This file covers 9 crystals of space group Pmm2 that contain iodine. Their lattice parameter c and lattice parameter b are results of calculations with MACE-MPA-0 in MACE, not measured values.

| crystal | c (Å) | b (Å) |
|---|---|---|
| MgNiPI | 6.0571 | 4.2623 |
| BaZnAsI | 5.4809 | 6.5394 |
| MgCoPI | 6.1534 | 4.2162 |
| CaZnAsI | 6.8011 | 4.6977 |
| SrHgPI | 5.1814 | 6.1306 |
| SrCaPI | 7.4011 | 4.8392 |
| CaMgAsI | 7.0122 | 4.6496 |
| MgZnPI | 6.3945 | 4.3073 |
| CaCdAsI | 6.9802 | 4.7639 |

SrCaPI shows the largest lattice parameter c in the set, 7.4011 Å, while SrHgPI shows the smallest, 5.1814 Å. These data do not suggest a clear dependence of the lattice parameter b on the lattice parameter c. Separating the 4 crystals that contain calcium from the others gives mean values of the lattice parameter c of 7.0487 Å and 5.8535 Å, respectively.